## Crystals that contain tungsten: formation energy and density of states near the Fermi level

16 crystals that contain tungsten were calculated with PBEsol in VASP. The table gives their formation energy and density of states near the Fermi level. The column of mean atomic mass was taken from the formulas, not computed.

| crystal | structure | mean atomic mass (u) | formation energy (eV/atom) | DOS within 0.2 eV of the Fermi level (states/eV per atom) |
|---|---|---|---|---|
| CoPtW6 | Pm-3 | 169.6 | 0.083 | 1.108 |
| AgIr2W | P4/mmm | 169.0 | -0.001 | 0.790 |
| Ta2W2Mo | Fmm2 | 165.1 | -0.052 | 0.550 |
| TiW3 | P4/mmm | 149.8 | -0.051 | 0.682 |
| Nb3W4 | C2/m | 144.9 | -0.071 | 0.492 |
| Ti3W4 | I4mm | 125.6 | 0.219 | 1.119 |
| NiW | R-3m | 121.3 | 0.234 | 1.083 |
| Al2W3 | C2/m | 121.1 | 0.006 | 0.397 |
| Nb2W2Mo3 | R3m | 120.2 | 0.348 | 0.804 |
| TaAlW2Mo4 | R-3m | 119.9 | -0.073 | 0.710 |
| Ta3W2N5 | Amm2 | 98.1 | -0.940 | 0.353 |
| Ta2Nb2WSi5 | R-3m | 87.2 | -0.028 | 0.631 |
| Co5W | Pmmm | 79.8 | 0.061 | 1.171 |
| Ti2W2Si3Ge | Pmm2 | 77.5 | -0.333 | 0.408 |
| WMo3N4 | Fmm2 | 66.0 | -0.490 | 0.549 |
| V3WC4 | Pm-3m | 48.1 | -0.374 | 0.536 |

As a rule, the entries with higher densities of states near the Fermi level also show higher formation energies. Compare TaAlW2Mo4 with Al2W3: density of states near the Fermi level 0.710 states/eV per atom and 0.397 states/eV per atom, formation energy -0.073 eV/atom and 0.006 eV/atom. Here the higher density of states near the Fermi level comes with the lower formation energy. Of all entries, Nb2W2Mo3 reaches the highest formation energy (0.348 eV/atom), while Ta3W2N5 has the lowest (-0.940 eV/atom).